The table lists the mean nearest-neighbour distance and work function of 8 sheets that contain zirconium. All values were calculated with rev-vdW-DF2 in VASP.

| crystal | form | mean nearest-neighbour distance (Å) | work function (eV) |
|---|---|---|---|
| Zr2TiWSe8 | 2 layers | 2.59 | 5.288 |
| ZrHfTe2S2 | 3 layers | 2.66 | 5.230 |
| ZrHfTe2Se2 | 2 layers | 2.75 | 5.145 |
| Zr4Te5Se3 | 2 layers | 2.78 | 5.102 |
| ZrTiTe4 | single layer | 2.81 | 5.064 |
| ZrMoTe2Se2 | single layer | 2.67 | 4.988 |
| ZrSiTe | single layer | 2.78 | 4.940 |
| ZrTe5 | 2 layers | 2.91 | 4.622 |

Of all entries, Zr2TiWSe8 shows the largest work function (5.288 eV). The smallest work function belongs to ZrTe5 (4.622 eV). A larger mean nearest-neighbour distance usually goes with a smaller work function here. This is a tendency, not a strict rule. Zr4Te5Se3 has a larger mean nearest-neighbour distance than ZrMoTe2Se2, at 2.78 Å against 2.67 Å. Yet its work function is larger, at 5.102 eV against 4.988 eV.